Crystals of space group I-4m2 that contain oxygen, calculated elastic constant C12 and shear modulus

Values of elastic constant C12 and shear modulus are given for 8 crystals of space group I-4m2 that contain oxygen. All were obtained from MACE-MPA-0 calculations performed with MACE 0.3.16.

```
crystal      C12 (GPa)  shear modulus (GPa)
HfTiSiGeO8      168.94                   70
TaSi2BiO8        85.07                   68
La2ZnMo3O10      79.01                   39
GeSnO4           76.23                   62
ScNbSi2O8        72.42                   87
Zr2TiSiO8        71.87                   71
YNbSi2O8         61.42                   74
LaNbSi2O8        46.67                   55
```

The elastic constant C12 ranges from 46.67 GPa for LaNbSi2O8 to 168.94 GPa for HfTiSiGeO8. In this table the shear modulus and the elastic constant C12 show no clear relation. The series ScNbSi2O8 72.42 GPa, YNbSi2O8 61.42 GPa, LaNbSi2O8 46.67 GPa replaces one element by heavier members of its group, and the elastic constant C12 drops at each step.